For 18 crystals that contain nickel we computed the mean nearest-neighbour distance, density and formation energy at the LDA level in SIESTA. The results are given in the following table.

| crystal | mean nearest-neighbour distance (Å) | density (g/cm³) | formation energy (eV/atom) |
|---|---|---|---|
| NiSi (rock salt) | 2.33 | 5.71 | −0.02 |
| NiAgIr2 (P4/mmm) | 2.63 | 16.94 | 0.44 |
| InNi3Au3Sn (Pmm2) | 2.49 | 12.88 | 0.24 |
| Li4Co3NiO8 (R-3m) | 1.94 | 5.26 | −1.80 |
| TiNiSiGe (Pmn2_1) | 2.39 | 6.53 | −0.48 |
| YAlNi (P-62m) | 2.63 | 5.67 | −0.63 |
| AlNiAgPt (Pmmm) | 2.61 | 11.96 | −0.43 |
| ZrHfNiP (Pm) | 2.45 | 9.53 | −1.08 |
| NiW2 (fluorite) | 2.45 | 15.55 | 0.81 |
| VNiPt (Imm2) | 2.55 | 13.65 | −0.47 |
| Li4Fe3NiO8 (R-3m) | 1.94 | 5.11 | −1.88 |
| Ni3IrSi8 (P4/mmm) | 2.33 | 6.15 | −0.50 |
| NiPdSiGe (P2_1) | 2.34 | 8.08 | −0.44 |
| Ni3Mo3SiGe2 (P-6) | 2.36 | 9.20 | −0.32 |
| Al3NiIrRu (P4mm) | 2.51 | 9.60 | −0.84 |
| HfTi2NiSi4 (Pm) | 2.41 | 6.41 | −0.61 |
| Sc2Ni3S2 (R-3m) | 2.29 | 5.59 | −0.97 |
| Al3NiCuIr (P4mm) | 2.50 | 8.92 | −0.67 |

Broadly speaking, the crystals whose density is higher are also the ones whose formation energy is higher. The trend does not hold for Al3NiIrRu and NiSi. The density is 9.60 g/cm³ for Al3NiIrRu and 5.71 g/cm³ for NiSi, while the formation energy is −0.84 eV/atom for Al3NiIrRu, which is lower than the −0.02 eV/atom of NiSi. The highest formation energy in the table belongs to NiW2 (0.81 eV/atom), and the lowest to Li4Fe3NiO8 (−1.88 eV/atom).